The table gives calculated values for 14 point defects in crystals that contain titanium. It shows the defect formation energy and density of states near the Fermi level. We used r2SCAN in the unnamed plane-wave code for all of them.

```
crystal     crystal structure                                              defect  defect formation energy (eV)  DOS within 0.4 eV of the Fermi level (states/eV per atom)
Ti6NO2                  P-31m                    O interstitial, cell of 28 atoms                          -5.0                                                      0.569
Ti2NbWO8                   Cm                    F interstitial, cell of 37 atoms                          -1.7                                                      0.108
HfTi2CN2               I4/mmm                 Ti-on-Hf antisite, cell of 30 atoms                          -0.3                                                      0.326
ZrTi3Si8                 Amm2   Zr-on-Ti antisite (site 1 of 2), cell of 36 atoms                           0.0                                                      0.259
NaTiO2                    R3m                        Na vacancy, cell of 27 atoms                           0.0                                                      0.444
TiNbGe4                  F222         Ge vacancy (14-fold site), cell of 35 atoms                           1.1                                                      0.344
TiNbSi4                  Amm2                        Ti vacancy, cell of 29 atoms                           2.2                                                      0.292
Zr2HfTi2N5                 Cm          Ti vacancy (site 1 of 2), cell of 29 atoms                           2.2                                                      0.256
ZrTi2N3                I4/mmm                        Ti vacancy, cell of 29 atoms                           2.4                                                      0.274
ZrTi2Ga4               I4/mmm                        Ga vacancy, cell of 27 atoms                           2.6                                                      0.681
TiAlNi2               Heusler                        Ti vacancy, cell of 31 atoms                           2.9                                                      0.733
Zr2HfTiSi8                 Cm          Zr vacancy (site 2 of 2), cell of 35 atoms                           3.5                                                      0.225
Hf3Ti3C2N4                 Cm  Hf vacancy (next to 3 C and 3 N), cell of 35 atoms                           4.6                                                      0.236
TiTaC                    Imma                   Ta interstitial, cell of 25 atoms                           8.4                                                      0.518
```

In the table, the density of states near the Fermi level ranges from 0.108 states/eV per atom for the F interstitial in Ti2NbWO8 to 0.733 states/eV per atom for the Ti vacancy in TiAlNi2. So the Ti vacancy in TiAlNi2 has the highest density of states near the Fermi level and the F interstitial in Ti2NbWO8 the lowest density of states near the Fermi level. The density of states near the Fermi level does not tell us much about the defect formation energy in this table. There is no clear pattern. The mean density of states near the Fermi level is 0.248 states/eV per atom for the 3 crystals that contain niobium. It is 0.411 states/eV per atom for the other crystals.